**Calculated volume per atom, minimum direct gap and formation energy for crystals of three elements**

We calculated the volume per atom, minimum direct gap and formation energy of 9 crystals of three elements with PBE. The calculations were run in Quantum ESPRESSO 7.5, and the results are collected in the table below. PBE usually gives volumes slightly larger than measured, and so densities slightly too low.

| crystal | volume per atom (Å³) | minimum direct gap (eV) | formation energy (eV/atom) |
|---|---|---|---|
| ScInO3 (R-3c) | 12.64 | 2.0 | -2.42 |
| Na3NbO8 (I-42m) | 13.11 | 2.8 | -1.30 |
| HfPbO3 (cubic perovskite) | 14.34 | 2.5 | -2.48 |
| RbAlF4 (P4/mbm) | 14.64 | 7.0 | -3.33 |
| SnS2O6 (Pa-3) | 14.84 | 2.0 | -1.21 |
| NaBiO2 (P6_3/mmc) | 19.48 | 1.8 | -1.10 |
| Ga5AsP4 (Imm2) | 21.39 | 1.2 | -0.41 |
| Zn3HgTe4 (P3m1) | 31.29 | 0.2 | -0.36 |
| CsPbI3 (cubic perovskite) | 52.39 | 1.5 | -1.14 |

As a rule, crystals with a higher formation energy have a smaller minimum direct gap, though the tendency is not strict. Na3NbO8 and ScInO3 show an exception. The formation energy is higher for Na3NbO8 (-1.30 eV/atom, against -2.42 eV/atom for ScInO3), yet the minimum direct gap of Na3NbO8 is larger: 2.8 eV against 2.0 eV. The formation energy ranges from -3.33 eV/atom for RbAlF4 to -0.36 eV/atom for Zn3HgTe4.